### Results for point defects in crystals that contain silicon: outward shift of the neighbours, maximum shift of a host atom and defect formation energy

For 8 point defects in crystals that contain silicon, the outward shift of the neighbours, maximum shift of a host atom and defect formation energy were calculated with PET-OMat-S using UPET, and the results are given below.

<table>
<tr><th>crystal</th><th>crystal structure</th><th>defect</th><th>mean outward shift of neighbours (Å)</th><th>max. shift of a host atom (Å)</th><th>defect formation energy (eV)</th></tr>
<tr><td>SiGe5</td><td>I-4m2</td><td>Ge-on-Si antisite, cell of 30 atoms</td><td>0.049</td><td>0.05</td><td>0.00</td></tr>
<tr><td>HfSi2</td><td>Cmcm</td><td>Hf-on-Si antisite (next to 6 Hf and 2 Si), cell of 30 atoms</td><td>0.039</td><td>0.23</td><td>2.70</td></tr>
<tr><td>WMoSi4</td><td>Cmmm</td><td>Mo-on-W antisite, cell of 36 atoms</td><td>-0.002</td><td>0.00</td><td>-0.45</td></tr>
<tr><td>CoNiSi4</td><td>Pmmn</td><td>Co-on-Ni antisite, cell of 24 atoms</td><td>-0.021</td><td>0.02</td><td>-0.22</td></tr>
<tr><td>Si2GeC</td><td>Pmm2</td><td>C vacancy (site 3 of 3), cell of 31 atoms</td><td>-0.152</td><td>0.28</td><td>1.87</td></tr>
<tr><td>TiMoSi2C4</td><td>P3m1</td><td>C-on-Si antisite (site 2 of 2), cell of 32 atoms</td><td>-0.235</td><td>0.28</td><td>3.85</td></tr>
<tr><td>Si4Ge3C</td><td>R3m</td><td>C-on-Si antisite (site 2 of 4), cell of 32 atoms</td><td>-0.260</td><td>0.33</td><td>1.61</td></tr>
<tr><td>Si3Ge2C</td><td>P3m1</td><td>Si vacancy (next to 4 Ge), cell of 23 atoms</td><td>-0.303</td><td>0.36</td><td>1.33</td></tr>
</table>

In general, a larger maximum shift of a host atom goes with a smaller outward shift of the neighbours in this table, although the relation does not hold for every pair. One deviation is found for the Ge-on-Si antisite in SiGe5 and the Mo-on-W antisite in WMoSi4. The maximum shift of a host atom is 0.05 Å for the Ge-on-Si antisite in SiGe5 and 0.00 Å for the Mo-on-W antisite in WMoSi4, while the outward shift of the neighbours is 0.049 Å and -0.002 Å, so the outward shift of the neighbours of the Ge-on-Si antisite in SiGe5 is larger despite its larger maximum shift of a host atom.

A further exception is found for the Hf-on-Si antisite in HfSi2 and the Co-on-Ni antisite in CoNiSi4: the maximum shift of a host atom of the Hf-on-Si antisite in HfSi2 is larger (0.23 Å against 0.02 Å), yet its outward shift of the neighbours is larger (0.039 Å against -0.021 Å). The maximum shift of a host atom ranges from 0.00 Å for the Mo-on-W antisite in WMoSi4 to 0.36 Å for the Si vacancy in Si3Ge2C. Of the crystals listed, 4 contain carbon. Their mean maximum shift of a host atom is 0.31 Å, against 0.07 Å for the remaining entries.

Defects are modelled as neutral. The atoms added or removed are exchanged with the pure elements in the energies given.